## Comparing band gaps across crystals that contain caesium

Below, the table shows the band gaps of 17 crystals that contain caesium, as we calculate them with r2SCAN in the unnamed code. The calculations use crystal structures that we relax beforehand with PBEsol. The mean atomic mass does not come from the calculations. It follows directly from the chemical formula.

```json
[
  {"crystal": "CsYGa4H4", "structure": "P2/m", "band gap (eV)": 0.0, "mean atomic mass (u)": 50.5},
  {"crystal": "CsSrGa4H4", "structure": "P2/m", "band gap (eV)": 0.0, "mean atomic mass (u)": 50.3},
  {"crystal": "CsRbOs4O12", "structure": "I-4m2", "band gap (eV)": 0.0, "mean atomic mass (u)": 65.1},
  {"crystal": "Cs2NF", "structure": "Imm2", "band gap (eV)": 0.0, "mean atomic mass (u)": 74.7},
  {"crystal": "Cs2GePbI2Br4", "structure": "I4/mmm", "band gap (eV)": 1.0, "mean atomic mass (u)": 111.9},
  {"crystal": "Cs2GePbI6", "structure": "Fm-3m", "band gap (eV)": 1.0, "mean atomic mass (u)": 130.7},
  {"crystal": "Cs2GePbCl6", "structure": "Fm-3m", "band gap (eV)": 1.5, "mean atomic mass (u)": 75.8},
  {"crystal": "CsGeCl3", "structure": "R3m", "band gap (eV)": 1.6, "mean atomic mass (u)": 62.4},
  {"crystal": "Cs2Pt3Se2S2", "structure": "Fmm2", "band gap (eV)": 1.7, "mean atomic mass (u)": 119.2},
  {"crystal": "Cs4ZrHfI12", "structure": "R-3m", "band gap (eV)": 2.1, "mean atomic mass (u)": 129.1},
  {"crystal": "Cs4ZrHfI7Br5", "structure": "P1", "band gap (eV)": 2.2, "mean atomic mass (u)": 116.1},
  {"crystal": "Cs4P2S5", "structure": "Cm", "band gap (eV)": 2.4, "mean atomic mass (u)": 68.5},
  {"crystal": "Cs2Ag4IBrCl4", "structure": "Pm", "band gap (eV)": 2.6, "mean atomic mass (u)": 87.2},
  {"crystal": "CsCuH2O2", "structure": "C2", "band gap (eV)": 2.8, "mean atomic mass (u)": 38.4},
  {"crystal": "Cs5RbCl6", "structure": "P-3m1", "band gap (eV)": 5.6, "mean atomic mass (u)": 80.2},
  {"crystal": "CsKAs2F12", "structure": "P-1", "band gap (eV)": 6.3, "mean atomic mass (u)": 34.4},
  {"crystal": "Cs2RbInF6", "structure": "Fm-3m", "band gap (eV)": 6.4, "mean atomic mass (u)": 58.0}
]
```

In this table, the band gap and the mean atomic mass show no clear relation. For the band gap, we find a mean of 4.2 eV among the 3 crystals that contain fluorine and a mean of 1.8 eV among the others. Whether all of these crystals can be made is a question these calculations do not answer, and some of them exist only on paper.